Calculated maximum shift of a host atom and maximum gap near the Fermi level of aluminium vacancies

The following table summarizes the maximum shift of a host atom and maximum gap near the Fermi level calculated for 10 aluminium vacancies, where every calculation used PBEsol in the unnamed code.

| crystal | crystal structure | defect | max. shift of a host atom (Å) | max. gap near the Fermi level (eV) |
|---|---|---|---|---|
| Na7Al3O8 | P-1 | Al vacancy (site 3 of 3), cell of 35 atoms | 0.86 | 2.5 |
| AlInP2 | P3m1 | Al vacancy, cell of 35 atoms | 0.60 | 1.3 |
| ScAl3O6 | R3 | Al vacancy (site 1 of 3), cell of 39 atoms | 0.39 | 4.7 |
| Al2AsP | Cm | Al vacancy (site 2 of 6), cell of 47 atoms | 0.34 | 1.0 |
| AlGaIn2As2P2 | Cm | Al vacancy (next to 4 P), cell of 31 atoms | 0.34 | 0.6 |
| Sc2AlInO6 | R3 | Al vacancy, cell of 39 atoms | 0.30 | 3.7 |
| Al2GaN3 | P3m1 | Al vacancy (site 4 of 4), cell of 47 atoms | 0.25 | 1.7 |
| Al2S3 | R-3c | Al vacancy, cell of 39 atoms | 0.20 | 2.3 |
| Al3GaO6 | Cm | Al vacancy (site 2 of 3), cell of 29 atoms | 0.15 | 3.5 |
| GaAlP2 | I-42d | Al vacancy, cell of 31 atoms | 0.14 | 1.2 |

No systematic connection between the maximum shift of a host atom and the maximum gap near the Fermi level is apparent in these data.